Crystals that contain nickel compared by mean nearest-neighbour distance, density, formation energy and density of states near the Fermi level

For 9 crystals that contain nickel, the following table gives the mean nearest-neighbour distance, density, formation energy and density of states near the Fermi level. All values were calculated with r2SCAN, using VASP.

| crystal | structure | mean nearest-neighbour distance (Å) | density (g/cm³) | formation energy (eV/atom) | DOS within 0.2 eV of the Fermi level (states/eV per atom) |
|---|---|---|---|---|---|
| NiPtSi2 | Pmc2_1 | 2.3168 | 9.555 | -0.58 | 0.2 |
| In5Ni4Cu | P4/m | 2.6863 | 9.393 | -0.09 | 0.4 |
| In2Ni3Cu3 | Pmm2 | 2.5469 | 9.383 | -0.04 | 0.5 |
| MnNi6Pd | P4/mmm | 2.5177 | 9.254 | -0.08 | 0.9 |
| Zn3Ni | Cu3Au type | 2.6118 | 8.398 | -0.16 | 0.3 |
| Ni3PtSi4 | R3 | 2.3586 | 8.339 | -0.32 | 0.4 |
| NiCuSn8 | C222 | 2.7159 | 7.644 | 0.06 | 0.4 |
| Ni3RuSi3Ge | R3 | 2.3772 | 7.572 | -0.41 | 0.3 |
| CoNiSi4 | P4/mmm | 2.3000 | 5.041 | -0.43 | 0.2 |

There is a tendency for mean nearest-neighbour distance and formation energy to go together: a larger mean nearest-neighbour distance generally comes with a higher formation energy. The tendency has exceptions. One is In5Ni4Cu, which has a larger mean nearest-neighbour distance than In2Ni3Cu3 (2.6863 Å against 2.5469 Å) but a formation energy of -0.09 eV/atom, lower than the -0.04 eV/atom of In2Ni3Cu3. The largest mean nearest-neighbour distance in the table belongs to NiCuSn8, at 2.7159 Å, and the smallest to CoNiSi4, at 2.3000 Å.